## Elastic constant C12, elastic constant C44 and onset of strong absorption of crystals that contain oxygen

For 11 crystals that contain oxygen, elastic constant C12, elastic constant C44 and onset of strong absorption were calculated with r2SCAN, using VASP. The table gives the results.

| crystal | C12 (GPa) | C44 (GPa) | onset of absorption above 10 per μm (eV) |
|---|---|---|---|
| AlAgO2 (R-3m) | 91.3 | 17 | 3.35 |
| TiSnO3 (P4mm) | 90.7 | 25 | 2.65 |
| KNbO3 (R3m) | 88.4 | 35 | 3.71 |
| TiO2 (I4_1/amd) | 150.4 | 51 | 3.40 |
| SiO2 (P3_221) | 7.9 | 59 | 8.42 |
| Ba2ZrTiO6 (P4/mmm) | 102.3 | 107 | 3.43 |
| GdGaO3 (cubic perovskite) | 125.5 | 111 | 4.62 |
| Ba2HfTiO6 (Fm-3m) | 103.8 | 113 | 3.55 |
| BeO (P4_2/mnm) | 135.5 | 139 | 8.78 |
| GeSiO3 (cubic perovskite) | 190.2 | 206 | 3.79 |
| SrSiO3 (cubic perovskite) | 167.2 | 239 | 7.51 |

The table shows a tendency: a higher onset of strong absorption goes mostly with a higher elastic constant C44. SiO2 and Ba2HfTiO6 go against this. SiO2 has the higher onset of strong absorption (8.42 eV against 3.55 eV), yet its elastic constant C44 is lower: 59 GPa against 113 GPa. Split the table into the 4 crystals that contain titanium and the rest. The mean onset of strong absorption is 3.26 eV in the first group and 5.74 eV in the second. The onset of strong absorption ranges from 2.65 eV for TiSnO3 to 8.78 eV for BeO.